# Band gaps of crystals that contain sulfur

This table holds calculated band gaps for 8 crystals that contain sulfur. The method was r2SCAN+SOC, run in the unnamed plane-wave code. The geometries come from an earlier relaxation with r2SCAN. The mean atomic mass is not a calculated result. It follows directly from the formula.

| crystal | mean atomic mass (u) | band gap (eV) |
|---|---|---|
| CdCu2SiS4 (I-4) | 49 | 1.61 |
| CdCu2SiS4 (I-42m) | 49 | 1.38 |
| Ca3GeS (Imma) | 45 | 0.91 |
| InCuSeS (Cc) | 72 | 0.24 |
| Nb3S4 (P6_3/m) | 58 | 0.00 |
| TaRe3Te4S4 (R3m) | 115 | 0.00 |
| Nb6PbS16 (Amm2) | 56 | 0.00 |
| Cu2SnS3 (Imm2) | 57 | 0.00 |

Crystals with a higher mean atomic mass tend to have a smaller band gap. The rule is not strict. InCuSeS and Nb6PbS16 break the pattern. With 72 u against 56 u, InCuSeS has the higher mean atomic mass. Its band gap of 0.24 eV is larger than the 0.00 eV of Nb6PbS16. Split the table in two. The 4 crystals that contain copper have a mean band gap of 0.81 eV. The others have a mean of 0.23 eV.